Table of densities of states near the Fermi level for crystals of two elements

We calculate the densities of states near the Fermi level of 12 crystals of two elements with PBE, using FLEUR, and collect the results in the table below. The crystal structures used here are relaxed beforehand with PBEsol. The column for mean atomic mass comes from the formula alone.

| crystal | structure | mean atomic mass (u) | DOS within 0.2 eV of the Fermi level (states/eV per atom) |
|---|---|---|---|
| TiN | P6_3/mmc | 30.94 | 0.555 |
| Mg3In2 | R-3m | 60.51 | 0.468 |
| Ti3Ga | Fm-3m | 53.33 | 1.162 |
| PbSb | P4/mmm | 164.48 | 0.617 |
| Li2Cl3 | R-3c | 24.05 | 1.104 |
| Cu3Sb2 | Pn-3m | 86.83 | 0.584 |
| YAs | rock salt | 81.91 | 0.113 |
| CoPt | CsCl type | 127.01 | 1.615 |
| FeAg3 | Pmm2 | 94.86 | 0.741 |
| Al2Cu | P-3m1 | 39.17 | 0.244 |
| Ca2N | R-3m | 31.39 | 0.299 |
| MoC | P6_3/mmc | 53.98 | 0.347 |

For density of states near the Fermi level, the values run between 0.113 states/eV per atom for YAs and 1.615 states/eV per atom for CoPt. We find no clear link between density of states near the Fermi level and mean atomic mass in these data.